### Computed density and band gap across crystals of space group Cm

For this exercise we computed the density and band gap of 8 crystals of space group Cm with rVV10, using the unnamed code, and collected the results in the following table. Whether all of these crystals can be made is not something these calculations reveal, and some exist only on paper.

| crystal | density (g/cm³) | band gap (eV) |
|---|---|---|
| Si5Ge2C5 | 2.98 | 0.0 |
| Sn2TeSeS2 | 5.22 | 0.0 |
| AlInSe2 | 4.60 | 1.4 |
| AlBN2 | 3.20 | 0.9 |
| Bi3As | 8.78 | 0.0 |
| Pb4NClF4 | 7.09 | 1.8 |
| TaNbPdSe6 | 6.85 | 0.0 |
| Al2B4PN5 | 2.22 | 0.0 |

As for the density, the two ends of the range are marked by Bi3As with 8.78 g/cm³ and by Al2B4PN5 with 2.22 g/cm³. For this set of crystals, the band gap neither rises nor falls in any recognisable way with the density. Grouping the crystals gives the following means for the density: 3.34 g/cm³ for the 3 that contain aluminium, and 6.18 g/cm³ for the remainder.